**Crystals that contain iron: degree of spin polarisation near the Fermi level, maximum atomic spin moment and density of states near the Fermi level**

The table lists the degree of spin polarisation near the Fermi level, maximum atomic spin moment and density of states near the Fermi level of 12 crystals that contain iron, all calculated with LDA in VASP 6.6.1. All structures had been relaxed with r2SCAN before the properties were calculated with a different method.

\begin{tabular}{lrrrr}
\hline
crystal & structure & degree of spin polarisation (\%) & max. spin moment of an atom (μB) & DOS within 0.2 eV of the Fermi level (states/eV per atom) \\
\hline
Fe7Ni2 & P-31m & 32.1 & 2.453 & 1.248 \\
SrYFe2O5 & P4/mmm & 32.5 & 2.846 & 0.493 \\
MnFeNi3Pd3 & Pmmm & 35.7 & 3.592 & 0.756 \\
Ti2FeCoSb2 & R3m & 44.5 & 0.723 & 1.084 \\
ThFe2 & I4/mmm & 52.1 & 1.926 & 1.329 \\
FeHO2 & Pmn2\_1 & 54.3 & 2.388 & 0.977 \\
FeCo3Ge & Cmcm & 56.5 & 2.627 & 1.134 \\
ThFe2 & cubic Laves & 58.2 & 1.732 & 1.405 \\
Ba2Fe2H2Se2O & I4/mmm & 60.5 & 3.324 & 0.534 \\
FeCo2Pd & I4/mmm & 69.5 & 2.669 & 1.067 \\
GaFe & CsCl type & 72.1 & 0.734 & 1.294 \\
Ba2Fe2Se2Cl2O & I4/mmm & 80.7 & 3.416 & 0.556 \\
\hline
\end{tabular}

- At 3.592 μB, the maximum atomic spin moment of MnFeNi3Pd3 is the largest in the table. At the other end stands Ti2FeCoSb2, whose maximum atomic spin moment of 0.723 μB is the smallest.
- The density of states near the Fermi level and the maximum atomic spin moment largely run against each other: a higher density of states near the Fermi level usually comes with a smaller maximum atomic spin moment.
- Not every pair fits, however. Compared with SrYFe2O5, MnFeNi3Pd3 has the higher density of states near the Fermi level, 0.756 states/eV per atom against 0.493 states/eV per atom, and still its maximum atomic spin moment of 3.592 μB is larger than the 2.846 μB of SrYFe2O5.
- If we separate the 4 crystals that contain oxygen from the rest, their mean maximum atomic spin moment is 2.994 μB, compared with 2.057 μB for the rest.
- The comparison of Ti2FeCoSb2 with FeCo2Pd shows that a similar density of states near the Fermi level (1.084 states/eV per atom and 1.067 states/eV per atom) does not imply a similar maximum atomic spin moment (0.723 μB and 2.669 μB).